Crystals of three elements: calculated effective hole mass and volume per atom

We calculate the effective hole mass and volume per atom of 13 crystals of three elements with r2SCAN+rVV10 in the unnamed plane-wave code, and the table below gives the results.

```
crystal   structure  hole mass (mₑ)  volume per atom (Å³)
AlGa5N6          R3             0.5                  11.1
Si6PbC7         R3m             0.6                  11.3
Ga5InN6        P3m1             0.6                  12.0
W2MoO9         Cmmm             1.9                  14.8
ZnCr2S4      spinel             1.8                  17.7
Mo4Te3S5         Cm             1.1                  21.0
W3Te5O           Cm             0.9                  24.3
HfGeO4        P-3m1             1.6                  24.9
Mo3Te5Se         R3             0.7                  25.3
Pb2SeS       P4/nmm             0.1                  27.6
GeBi2Te4       R-3m             0.2                  32.5
HgPbI4         R-3m             0.9                  39.1
Pb3I5Br        P3m1             1.4                  41.3
```

The effective hole mass is largest for W2MoO9, at 1.9 mₑ, and smallest for Pb2SeS, at 0.1 mₑ. We find no clear link between effective hole mass and volume per atom here. For the remaining crystals the mean effective hole mass is 0.8 mₑ, while for the 3 that contain oxygen it is 1.5 mₑ.